This table covers 15 films with (0001) faces. Their net spin moment per atom and surface energy were calculated in VASP at the PBEsol level.

| crystal | crystal structure | film | net moment per atom (μB) | surface energy (J/m²) |
|---|---|---|---|---|
| Gd(0001) | hcp | 8.5 Å | 7.846 | 1.00 |
| GdCl3(0001) | P6_3/m | 4.0 Å | 1.750 | 0.09 |
| GaFe3(0001) | P6_3/mmc | 6.2 Å | 1.712 | 2.20 |
| Fe3Sn(0001) | P6_3/mmc | 6.4 Å | 1.693 | 1.67 |
| Co(0001) | hcp | 4.0 Å | 1.647 | 2.46 |
| EuCd2As2(0001) | P-3m1 | 14.2 Å | 1.395 | 0.54 |
| CrSn2(0001) | P6_422 | 12.4 Å | 0.996 | 0.59 |
| TiCoO3(0001) | R-3 | 18.4 Å | 0.600 | 0.91 |
| NiPt2(0001) | CdI2 type | 6.5 Å | 0.530 | 1.39 |
| Co3W(0001) | P6_3/mmc | 4.0 Å | 0.472 | 2.99 |
| Co3Mo(0001) | P6_3/mmc | 6.0 Å | 0.422 | 3.01 |
| Ce2O3(0001) | P-3m1 | 17.8 Å | 0.400 | 0.81 |
| TiNiO3(0001) | R-3 | 18.1 Å | 0.388 | 1.52 |
| VSi2(0001) | P6_422 | 10.6 Å | 0.191 | 2.42 |
| Sr3MnN3(0001) | P6_3/m | 10.4 Å | 0.143 | 0.63 |

Comparing surface energy with net spin moment per atom across the table reveals no clear pattern.